Calculations with PBE in ABINIT were carried out for 12 crystals that contain sulfur. The table gives the resulting minimum direct gaps. Structural relaxation was carried out separately, with PBEsol, before the present calculations. The mean atomic mass is derived from the formula alone and does not come from the calculations.

```
crystal              minimum direct gap (eV)  mean atomic mass (u)
ZnCdSeS (Pmm2)                         1.014                 72.21
Tl4Au6S5 (P31m)                        0.989                143.98
BaMgSO (R3m)                           2.649                 52.42
Ag5PS4Cl2 (Amm2)                       1.685                 64.12
MgCdSeS (Pmm2)                         1.707                 61.94
Zn3HgS4 (P-4m2)                        1.211                 65.62
CdS (wurtzite)                         1.204                 72.23
Mg3CdSe2S2 (Cmm2)                      2.224                 50.92
La2SO2 (P-3m1)                         3.276                 68.38
KBiS2 (R-3m)                           1.809                 78.05
Ba3Ta4Pb3S16 (C2/m)                    1.883                 87.32
Cu8SO3 (P-42m)                         0.657                 49.04
```

No clear relation between the mean atomic mass and the minimum direct gap is apparent in this table. La2SO2 shows the largest minimum direct gap, 3.276 eV, whereas Cu8SO3 shows the smallest, 0.657 eV. Taking the 3 crystals that contain oxygen as a group gives a mean minimum direct gap of 2.194 eV, compared with 1.525 eV for the rest of the table.